**Band gap, ionisation energy and electron affinity of films with (100) faces**

This table covers 8 films with (100) faces. For each one it gives the band gap, ionisation energy and electron affinity. We calculated these with r2SCAN, using VASP. Before these calculations, the structures had been relaxed with a different method, PBE.

```
crystal        crystal structure              film  band gap (eV)  ionisation energy (eV)  electron affinity (eV)
NbVO4(100)                 I-4m2             3.9 Å            0.5                     5.2                    4.67
SnPbSe2(100)              P4/nmm             6.5 Å            0.6                     4.6                    3.97
In5Sb4As(100)              I-4m2             9.3 Å            0.8                     4.8                    4.00
Si(100)                     C2/m  10.4 Å, H-capped            1.4                     5.0                    3.65
Cd3TeSeS(100)               Imm2             8.9 Å            1.5                     5.7                    4.17
ZrO2(100)               P4_2/mnm            12.3 Å            4.2                     7.9                    3.73
HfO2(100)                 Pca2_1             5.3 Å            4.5                     7.6                    3.07
SiO2(100)                 rutile            19.0 Å            5.2                     8.8                    3.62
```

Crystals with a larger band gap mostly have a smaller electron affinity. This is a trend, not a strict rule. Cd3TeSeS(100) and SnPbSe2(100) go against this trend. The band gap of Cd3TeSeS(100) is larger (1.5 eV against 0.6 eV). But its electron affinity is larger (4.17 eV against 3.97 eV). In the table, the electron affinity ranges from 3.07 eV for HfO2(100) to 4.67 eV for NbVO4(100). So NbVO4(100) has the largest electron affinity and HfO2(100) the smallest electron affinity.